The table gives calculated values for 10 crystals that contain niobium. It shows the minimum optical phonon frequency and maximum zone-centre phonon frequency without LO shift. We used PET-OMAD-S in UPET 0.3.1 for all of them.

| crystal | structure | min. optical phonon at Γ (cm⁻¹) | max. phonon at Γ, no LO shift (cm⁻¹) |
|---|---|---|---|
| Ti5Nb | P-62m | 98 | 280 |
| TaNb2CN2 | P-6m2 | 122 | 658 |
| ZrNbV4 | Cm | 89 | 321 |
| NbO2 | rutile | 87 | 650 |
| TaNbW2S8 | Cmmm | 50 | 513 |
| Zr2Nb3C2N3 | Cm | 132 | 642 |
| HfTaNb2N4 | P2/m | -239 | 608 |
| TaNb | Cmmm | 97 | 169 |
| Ti7NbN8 | C2/m | 71 | 621 |
| TaNb4P5 | P-6m2 | 88 | 392 |

Zr2Nb3C2N3 has the highest minimum optical phonon frequency in the table, at 132 cm⁻¹. HfTaNb2N4 has the lowest minimum optical phonon frequency, at -239 cm⁻¹. For these crystals, the minimum optical phonon frequency does not follow the maximum zone-centre phonon frequency without LO shift in any clear way. Some frequencies in the table are negative. These are imaginary frequencies. They show that the structure is not stable in this form.